### Volume per atom and density of crystals of space group C222

Using VASP, the volume per atom and density were calculated at the PBEsol level for 13 crystals of space group C222, and the values are summarised in the following table. The mean atomic mass is not a calculated quantity but follows directly from the chemical formula.

```
crystal       mean atomic mass (u)  volume per atom (Å³)  density (g/cm³)
Co2NiCu2Ru3                     76                 11.76            10.71
ZrHf3Si8                        71                 15.86             7.43
La4Te2SO3                       89                 23.51             6.29
Sc2NbVAl4Sb4                    69                 18.96             6.05
HfV2MoO8                        42                 11.97             5.83
La4Te2S3O                       92                 27.47             5.58
HfV3O8                          38                 11.40             5.57
Y2Sc5AlN8                       34                 11.74             4.79
Ti8C3N                          36                 12.86             4.66
ZrHfTi2S8                       52                 20.90             4.12
AlGaInP3                        51                 21.87             3.85
Al2GaP3                         36                 20.35             2.95
Be2CuH6                         10                  7.71             2.10
```

The mean atomic mass and the volume per atom broadly increase together across the table. Co2NiCu2Ru3 and Al2GaP3 depart from this pattern: with 76 u against 36 u, Co2NiCu2Ru3 has the higher mean atomic mass, yet its volume per atom of 11.76 Å³ is smaller than the 20.35 Å³ found for Al2GaP3. ZrHf3Si8 and AlGaInP3 likewise run against the trend, since ZrHf3Si8 has the higher mean atomic mass (71 u against 51 u) but a smaller volume per atom (15.86 Å³ against 21.87 Å³). Values of the volume per atom range from 7.71 Å³ for Be2CuH6 to 27.47 Å³ for La4Te2S3O. The 3 crystals that contain sulfur have a mean volume per atom of 23.96 Å³, compared with 14.45 Å³ for the remainder.